### Computed minimum direct gap and mean nearest-neighbour distance of sheets that contain tin

In this experiment 8 sheets that contain tin were calculated with LDA in CP2K, and their minimum direct gap and mean nearest-neighbour distance are set out below.

| crystal | form | minimum direct gap (eV) | mean nearest-neighbour distance (Å) |
|---|---|---|---|
| ZnSn3O4 | 3 layers | 1.37 | 2.086 |
| Sn3PbO4 | 2 layers | 1.81 | 2.192 |
| TiSn2Se2S4 | single layer | 0.56 | 2.485 |
| ZrSnSe3S | 2 layers | 0.83 | 2.602 |
| Sn4SeS3 | single layer | 0.97 | 2.605 |
| SnSeS | 4 layers | 0.95 | 2.612 |
| SnBiSbSe4 | single layer | 0.80 | 2.853 |
| SnSb2Te2Se2 | single layer | 0.52 | 2.901 |

On the whole, the minimum direct gap is smaller where the mean nearest-neighbour distance is larger. A departure from this is found for SnSeS and TiSn2Se2S4. Although the mean nearest-neighbour distance of SnSeS is larger (2.612 Å versus 2.485 Å), its minimum direct gap is larger (0.95 eV versus 0.56 eV). SnSb2Te2Se2 shows the largest mean nearest-neighbour distance in the table (2.901 Å), ZnSn3O4 the smallest (2.086 Å).